### Crystals of three elements compared by band gaps

The following table collects calculated band gaps for 14 crystals of three elements. We obtain them with LDA in Quantum ESPRESSO. Unlike the other columns, the mean atomic mass comes from the formula alone, not from the calculations.

| crystal | mean atomic mass (u) | band gap (eV) |
|---|---|---|
| WTeS (P-6m2) | 114 | 0.00 |
| Cd2IBr3 (P-6m2) | 99 | 0.00 |
| InBi2N3 (P-3m1) | 96 | 0.00 |
| AlIn2As3 (P3m1) | 80 | 0.17 |
| In3AsP2 (Imm2) | 80 | 0.18 |
| CaPd2P2 (I4/mmm) | 63 | 0.00 |
| CaHfS3 (P3m1) | 63 | 1.00 |
| WO2F (P4/mmm) | 59 | 0.00 |
| LaSbO4 (Cmc2_1) | 54 | 2.42 |
| LiTaO3 (R-3c) | 47 | 3.38 |
| SrNbO3 (P4/mbm) | 46 | 0.00 |
| LiNbO2 (P6_3/mmc) | 33 | 1.68 |
| Al3InO6 (R3) | 29 | 3.85 |
| H4NF (P6_3mc) | 6 | 6.02 |

Crystals with a higher mean atomic mass mostly have a smaller band gap. In3AsP2 runs against this tendency: its mean atomic mass is higher than that of SrNbO3 (80 u against 46 u), yet its band gap is larger (0.18 eV against 0.00 eV).